Calculated minimum direct gap, surface energy and electron affinity of films that contain bromine

For 14 films that contain bromine, the table gives the minimum direct gap, surface energy and electron affinity as calculated with PBE in VASP.

| crystal | crystal structure | film | minimum direct gap (eV) | surface energy (J/m²) | electron affinity (eV) |
|---|---|---|---|---|---|
| NaAg4Br5(100) | C2/m | 17.9 Å | 0.7 | 0.15 | 5.3 |
| CsPbBr3(010) | Pnma | 9.3 Å | 3.3 | 0.13 | 2.7 |
| Ag2BrCl(11-20) | R-3m | 6.1 Å | 0.8 | 0.28 | 4.8 |
| RbBr(110) | rock salt | 7.4 Å | 3.5 | 0.20 | 1.8 |
| ZnCdBrN(11-20) | R3m | 5.2 Å | 1.0 | 0.06 | 4.4 |
| ZnHgBiBr(11-20) | P3m1 | 9.4 Å | 0.5 | 0.05 | 4.2 |
| KScBr4(010) | Cmmm | 10.6 Å | 2.5 | 0.02 | 4.3 |
| KBrO3(11-20) | R3m | 6.0 Å | 4.7 | 0.12 | 2.1 |
| K2PtBr6(111) | Fm-3m | 12.2 Å | 1.4 | 0.05 | 4.9 |
| NaBr(001) | rock salt | 6.0 Å | 4.3 | 0.11 | 2.2 |
| Mg4PBr5(10-10) | P-62m | 6.8 Å | 2.6 | 0.09 | 3.3 |
| Na5Br4Cl(100) | I4/mmm | 6.3 Å | 3.3 | 0.28 | 2.4 |
| NaAgBrCl(11-20) | R3m | 8.3 Å | 2.5 | 0.19 | 3.3 |
| CuAgBr2(11-20) | R3m | 8.4 Å | 1.0 | 0.03 | 4.2 |

Among these crystals, KBrO3(11-20) has the largest minimum direct gap, at 4.7 eV, and ZnHgBiBr(11-20) the smallest minimum direct gap, at 0.5 eV. As a tendency, a smaller electron affinity is found together with a larger minimum direct gap. K2PtBr6(111) runs against this tendency: its minimum direct gap is larger than that of ZnHgBiBr(11-20) (1.4 eV vs. 0.5 eV), but its electron affinity is larger (4.9 eV vs. 4.2 eV).